## Computed maximum atomic orbital moment, net spin moment per atom and density of states near the Fermi level across crystals of space group P6_3/mmc

The table lists maximum atomic orbital moment, net spin moment per atom and density of states near the Fermi level for 8 crystals of space group P6_3/mmc. All values were calculated with PBEsol+SOC in VASP. All structures come from an earlier relaxation with PBEsol.

| crystal | max. orbital moment of an atom (μB) | net moment per atom (μB) | DOS within 0.2 eV of the Fermi level (states/eV per atom) |
|---|---|---|---|
| InNi3 | 0.01 | 0.12 | 1.149 |
| TiAg3 | 0.01 | 0.23 | 1.055 |
| Mn3Ga | 0.00 | 0.78 | 1.504 |
| MnNiSi | 0.01 | 0.78 | 0.599 |
| MnNiGe | 0.01 | 0.88 | 0.666 |
| MnCoGe | 0.02 | 0.95 | 0.792 |
| GaFe3 | 0.05 | 1.59 | 0.765 |
| Fe3Sn | 0.06 | 1.64 | 0.657 |

Maximum atomic orbital moment and net spin moment per atom tend to move together. Where the maximum atomic orbital moment is larger, the net spin moment per atom is mostly larger. Take InNi3 and Mn3Ga. InNi3 has the larger maximum atomic orbital moment, 0.01 μB against 0.00 μB. But its net spin moment per atom is smaller, 0.12 μB against 0.78 μB. Fe3Sn has the largest net spin moment per atom in the table, at 1.64 μB. InNi3 has the smallest net spin moment per atom, at 0.12 μB.